# Crystals that contain nickel: computed mean nearest-neighbour distance and Young's modulus

The table lists 7 crystals that contain nickel. For each, the mean nearest-neighbour distance and Young's modulus come from PET-OMat-S calculations run in UPET.

| crystal | structure | mean nearest-neighbour distance (Å) | Young's modulus (GPa) |
|---|---|---|---|
| CoNi3PdPt3 | Pmm2 | 2.599 | 215 |
| Zn2NiCu | Pmmm | 2.555 | 111 |
| TmNiP | half-Heusler | 2.551 | 150 |
| FeNi4Pd2Pt | Pmm2 | 2.534 | 204 |
| Ni2Cu5 | R-3m | 2.515 | 170 |
| MnFeCoNi6Pd3 | Pm | 2.512 | 198 |
| CoNi2PdGe4 | Pm | 2.385 | 144 |

Of the crystals in the table, CoNi3PdPt3 has the largest mean nearest-neighbour distance, 2.599 Å, and CoNi2PdGe4 the smallest mean nearest-neighbour distance, 2.385 Å. In this table the Young's modulus and the mean nearest-neighbour distance show no clear relation.

Calculations of this kind do not show whether all of these crystals can be made, and some of them exist only on paper.